Table: electron affinity, mean nearest-neighbour distance and band gap, films that contain arsenic

Below are 8 films that contain arsenic with their electron affinity, mean nearest-neighbour distance and band gap. All values were calculated in the unnamed plane-wave code at the PBE level.

\begin{tabular}{lrrrrr}
\hline
crystal & crystal structure & film & electron affinity (eV) & mean nearest-neighbour distance (Å) & band gap (eV) \\
\hline
AlAs(110) & zinc blende & 4.1 Å & 3.696 & 2.41 & 1.9 \\
In5As4N(11-20) & R3m & 4.2 Å & 3.832 & 2.46 & 1.4 \\
Al2Ga2AsP3(010) & Cm & 7.9 Å & 4.175 & 2.37 & 1.3 \\
In5AsP4(11-20) & R3m & 8.5 Å & 4.046 & 2.57 & 1.1 \\
AlTlAsP(010) & Pm & 10.4 Å & 4.300 & 2.46 & 0.9 \\
GaInAs2(11-20) & R3m & 10.6 Å & 4.180 & 2.52 & 0.7 \\
BAs(110) & zinc blende & 20.4 Å & 4.752 & 2.07 & 0.3 \\
Ga6Sb3AsP2(10-10) & P31m & 18.7 Å & 4.239 & 2.47 & 0.2 \\
\hline
\end{tabular}

Of all entries, In5AsP4(11-20) shows the largest mean nearest-neighbour distance (2.57 Å) and BAs(110) the smallest (2.07 Å). Sorting by mean nearest-neighbour distance does not put the electron affinity in any recognisable order.